The following table contains calculated lattice parameter a and density of states near the Fermi level for 10 crystals of space group Pm-3m that contain carbon. The calculations used PBEsol as implemented in VASP.

```
crystal  a (Å)  DOS within 0.2 eV of the Fermi level (states/eV per atom)
Zr3VC4    4.56                                                        0.3
NdNi3C    3.96                                                        1.9
Hf3WC4    4.52                                                        0.3
In4CN3    4.68                                                        0.3
Cr4C3N    4.05                                                        0.9
Ta3VC4    4.38                                                        0.4
Zr3TaC4   4.61                                                        0.2
Fe4C      3.72                                                        1.0
Zr3NbC4   4.61                                                        0.2
GaCd3C    4.58                                                        0.4
```

Of the crystals listed, In4CN3 has the largest lattice parameter a (4.68 Å) and Fe4C the smallest (3.72 Å). Crystals with a larger lattice parameter a generally have a lower density of states near the Fermi level. Although GaCd3C has a larger lattice parameter a than Hf3WC4 (4.58 Å and 4.52 Å), its density of states near the Fermi level of 0.4 states/eV per atom is higher than the 0.3 states/eV per atom of Hf3WC4. Among the crystals, the 3 that contain zirconium average 4.59 Å in lattice parameter a, against 4.27 Å for the remainder.